## Table of density and volume per atom for crystals that contain nickel

The density and volume per atom of 6 crystals that contain nickel are tabulated below. I obtained them from calculations with HSE12, carried out in the unnamed plane-wave code. I derived the mean atomic mass from each formula. It is not an output of the calculations.

| crystal | density (g/cm³) | mean atomic mass (u) | volume per atom (Å³) |
|---|---|---|---|
| Ni8W (I4/mmm) | 11.12 | 72.60 | 10.840 |
| CoNiPt2 (P4/mmm) | 15.27 | 126.95 | 13.804 |
| CoNi3 (Cu3Au type) | 8.75 | 58.75 | 11.145 |
| Ni4Mo (I4/m) | 9.84 | 66.14 | 11.160 |
| InNi2Cu (I4/mmm) | 9.45 | 73.94 | 12.987 |
| GaNi5P (P4/mmm) | 8.39 | 56.31 | 11.144 |

The data show a positive link between volume per atom and mean atomic mass, although some crystals may not follow it. I find that CoNi3 and Ni8W break the tendency. CoNi3 has the larger volume per atom (11.145 Å³ to 10.840 Å³), while its mean atomic mass, 58.75 u, is lower than that of Ni8W, 72.60 u.